For 11 crystals that contain fluorine, the shear modulus and minimum optical phonon frequency were calculated with SevenNet-0 using SevenNet. The values are given below.

| crystal | structure | shear modulus (GPa) | min. optical phonon at Γ (cm⁻¹) |
|---|---|---|---|
| Sc4N3F3 | C2 | 45.0 | 128.8 |
| NdCN2F | Cmcm | 34.3 | 85.0 |
| NaYF4 | R-3m | 28.5 | 89.9 |
| CoNiF4 | Cmmm | 26.0 | 60.9 |
| MgIn2N2F2 | F-43m | 24.2 | 16.5 |
| Y4As3F3 | P2/m | 21.7 | -27.4 |
| MnFeF4 | Cmmm | 21.7 | 68.5 |
| CoPdF4 | Cmmm | 18.5 | 68.0 |
| ZrPbS2F2 | P4mm | 13.5 | 31.8 |
| K2CoAgF6 | Fm-3m | 9.7 | -68.4 |
| CsNaPb2F6 | R3 | 9.0 | 44.5 |

The lowest minimum optical phonon frequency is obtained for K2CoAgF6 (-68.4 cm⁻¹) and the highest minimum optical phonon frequency for Sc4N3F3 (128.8 cm⁻¹). On the whole, minimum optical phonon frequency increases along with shear modulus: where the shear modulus is higher, the minimum optical phonon frequency is usually higher too. An exception is found for MgIn2N2F2 and CoPdF4: MgIn2N2F2 has the higher shear modulus of the two (24.2 GPa against 18.5 GPa), yet its minimum optical phonon frequency is lower (16.5 cm⁻¹ against 68.0 cm⁻¹).

In the table above, imaginary phonon frequencies are listed as negative numbers. Where such a frequency appears, the structure is not stable in the form given.